**Elastic constant C12 and elastic constant C13 across crystals that contain platinum**

Below are elastic constant C12 and elastic constant C13 of 9 crystals that contain platinum. All values come from EAM calculations in LAMMPS 22 Jul 2025.

| crystal | structure | C12 (GPa) | C13 (GPa) |
|---|---|---|---|
| Co3Ni4Pd8Pt | R3m | 145.9 | 129.26 |
| CoNi2Pt | R-3m | 147.6 | 124.18 |
| Co3PdPt3 | R3 | 201.6 | 181.48 |
| Co3Ni2Pt | I4_1/amd | 167.1 | 168.36 |
| Co3Cu4Pt | P3m1 | 141.4 | 99.31 |
| CoNi6Pt | P4/mmm | 167.8 | 166.84 |
| Co2Ni2PdPt | P3m1 | 138.8 | 117.03 |
| Fe6Pd5Pt | P4/mmm | 110.0 | 161.71 |
| Co2Ni9Pt | P4/mmm | 162.2 | 161.38 |

The highest elastic constant C12 is found for Co3PdPt3 and the lowest elastic constant C12 for Fe6Pd5Pt, at 201.6 GPa and 110.0 GPa. A higher elastic constant C12 generally goes with a higher elastic constant C13 in this set. An exception: the elastic constant C12 of CoNi2Pt is higher than that of Fe6Pd5Pt (147.6 GPa against 110.0 GPa), whereas its elastic constant C13 is lower (124.18 GPa against 161.71 GPa).